Point defects in crystals that contain nitrogen: calculated defect formation energy and density of states near the Fermi level

The table below lists the defect formation energy and density of states near the Fermi level of 14 point defects in crystals that contain nitrogen, calculated with PBEsol in the unnamed code.

| crystal | crystal structure | defect | defect formation energy (eV) | DOS within 0.4 eV of the Fermi level (states/eV per atom) |
|---|---|---|---|---|
| Ru2WN3 | P3m1 | W vacancy (site 2 of 2), cell of 47 atoms | 2.181 | 0.6 |
| Nb2CN | Pmm2 | C-on-N antisite, cell of 32 atoms | 2.370 | 0.5 |
| HfMoN2 | P-6m2 | N vacancy (next to 2 Hf and 3 Mo), cell of 31 atoms | 1.807 | 0.5 |
| W3Mo2N5 | Cm | W vacancy (site 3 of 3), cell of 29 atoms | -1.697 | 0.4 |
| ZrCr2N3 | I4/mmm | C interstitial, cell of 25 atoms | 2.696 | 0.4 |
| MoN | P6_3mc | He interstitial, cell of 33 atoms | 4.432 | 0.4 |
| Ti3CN2 | C2/m | Ti vacancy (site 1 of 4), cell of 35 atoms | 4.630 | 0.3 |
| Zr8C3N5 | Cm | C vacancy (site 3 of 3), cell of 31 atoms | 1.341 | 0.3 |
| Zr4CN3 | C2/m | N interstitial, cell of 33 atoms | 1.998 | 0.3 |
| Hf3Ti3C2N4 | Cm | Hf vacancy (next to 3 C and 3 N), cell of 35 atoms | 5.195 | 0.2 |
| In8As5N3 | I-4m2 | As vacancy (site 1 of 2), cell of 31 atoms | 1.087 | 0.2 |
| AlInSbN | P3m1 | In-on-Sb antisite, cell of 36 atoms | 0.577 | 0.2 |
| Hf4BN3 | Pm-3m | Hf vacancy (next to 6 N), cell of 31 atoms | 3.215 | 0.2 |
| In4SbPN2 | Cm | N vacancy (site 1 of 2), cell of 31 atoms | -1.328 | 0.2 |

With 5.195 eV, the defect formation energy of the Hf vacancy in Hf3Ti3C2N4 is the highest in the table. That of the W vacancy in W3Mo2N5, -1.697 eV, is the lowest. Within this set, the defect formation energy does not follow the density of states near the Fermi level in any clear way. Splitting the table by whether the crystals contain indium gives a mean defect formation energy of 0.112 eV for those 3 and 2.561 eV for the rest. Each defect is neutral. Its energy is taken for atoms exchanged with the pure elements.